**Crystals of space group P4/mmm compared by minimum optical phonon frequency, formation energy and mean nearest-neighbour distance**

For 8 crystals of space group P4/mmm, the minimum optical phonon frequency, formation energy and mean nearest-neighbour distance below were calculated with HSE06 in the unnamed code.

```
crystal    min. optical phonon at Γ (cm⁻¹)  formation energy (eV/atom)  mean nearest-neighbour distance (Å)
AuPdSn4                               32.6                      -0.247                                2.837
AuPd2Sn                               55.9                      -0.469                                2.805
Ti2AlW                               188.3                      -0.303                                2.731
Rh2WMo                               128.4                      -0.225                                2.718
Ti5Ir3                                77.1                      -0.889                                2.677
TiAl5Rh                              162.9                      -0.664                                2.572
BaNaNb2O6                             54.3                      -2.747                                2.171
HfNbV2N4                            -708.9                      -1.389                                2.147
```

As a rule, a higher formation energy goes with a larger mean nearest-neighbour distance in this table. One exception: Rh2WMo has a higher formation energy than AuPd2Sn (-0.225 eV/atom against -0.469 eV/atom), while its mean nearest-neighbour distance is smaller (2.718 Å against 2.805 Å). The formation energy ranges from -2.747 eV/atom for BaNaNb2O6 to -0.225 eV/atom for Rh2WMo. Negative entries in the phonon table stand for imaginary frequencies and indicate that the structure is unstable in this form.